## Table of maximum atomic spin moment and band gap on the k-point mesh: crystals of four elements

Calculated with r2SCAN in VASP 6.6.1, the maximum atomic spin moment and band gap on the k-point mesh of 10 crystals of four elements are listed here. The structures used here had been relaxed with PBE+U. Gaps under 0.1 eV are given as zero. Mean atomic mass needs no calculation and is derived from the formula.

```
crystal,max. spin moment of an atom (μB),mean atomic mass (u),gap on the k-point mesh (eV)
Zr2MnAu2F14 (C2/m),4.60,47,0.00
VMn2BiO6 (Cmcm),4.47,47,1.72
SrLiMnF6 (Cc),3.74,29,0.97
Ca3MnRhO6 (C2/c),3.73,34,0.89
FeWO3F2 (Cmcm),3.66,47,0.46
Li6VMn2F18 (P321),2.82,20,0.77
SrMnOF4 (Fdd2),2.65,34,1.70
CsVInF5 (Imma),1.86,49,0.00
CsVSi3O9 (P-6c2),0.00,29,1.59
KVW2O9 (Cmmm),0.00,46,0.37
```

Mean atomic mass and maximum atomic spin moment show no clear relation in this table. The 6 crystals that contain manganese have a mean maximum atomic spin moment of 3.67 μB, the others one of 1.38 μB.